Calculations with AK13, run in VASP 6.6.1, provide the minimum direct gap and refractive index of the 6 crystals that contain zinc below. Before these calculations, a relaxation with r2SCAN fixed the crystal structures. The formula of each crystal fixes its mean atomic mass, so this column is not a calculated result.

| crystal | structure | minimum direct gap (eV) | long-wavelength refractive index | mean atomic mass (u) |
|---|---|---|---|---|
| ZnTe | P6_3mc | 2.277 | 2.6 | 96.49 |
| ZnS | zinc blende | 3.727 | 2.2 | 48.72 |
| ZnS | P6_3mc | 3.750 | 2.2 | 48.72 |
| ZnSnO3 | R3c | 2.252 | 2.0 | 46.42 |
| ZnO | P6_3mc | 1.871 | 2.0 | 40.69 |
| Ca2ZnO3 | P-3m1 | 4.540 | 1.9 | 32.26 |

The minimum direct gap ranges from 1.871 eV for ZnO to 4.540 eV for Ca2ZnO3. The table reveals no clear link between the minimum direct gap and the refractive index.